### Results: transverse speed of sound, formation energy and Young's modulus for crystals of space group Pmmm that contain copper

For 15 crystals of space group Pmmm that contain copper I calculated the transverse speed of sound, formation energy and Young's modulus with MACE-MPA-0, using MACE 0.3.16. The results are in the table.

```
crystal	transverse speed of sound (km/s)	formation energy (eV/atom)	Young's modulus (GPa)
AlCu2Au	1.8	-0.1831	91.0
BaSrCuO3	2.8	-2.1150	117.5
Ba2ScCu3O7	2.8	-1.8918	115.5
NiCu2Pd3Sn2	2.1	-0.2753	124.6
CoCuPt2	2.3	-0.1158	219.5
Ni7Cu4PdSn4	2.5	-0.1293	154.4
AlFe2Cu	2.9	-0.0767	152.2
Ni2CuSn	2.6	-0.1106	162.8
TiCoCuPt	2.9	-0.4662	242.3
InCuAu2	1.1	-0.0762	48.5
MnFeNiCu	3.1	0.0581	196.4
Ni2CuIr	2.6	0.0512	231.1
FeCu2Mo	2.1	0.2564	112.6
Ta2CuAu	1.9	0.0420	162.0
MgZnCu2O4	2.8	-1.3497	131.5
```

There is no clear tendency linking transverse speed of sound and formation energy among these entries. The 3 crystals that contain oxygen have a mean formation energy of -1.7855 eV/atom, the others one of -0.0855 eV/atom.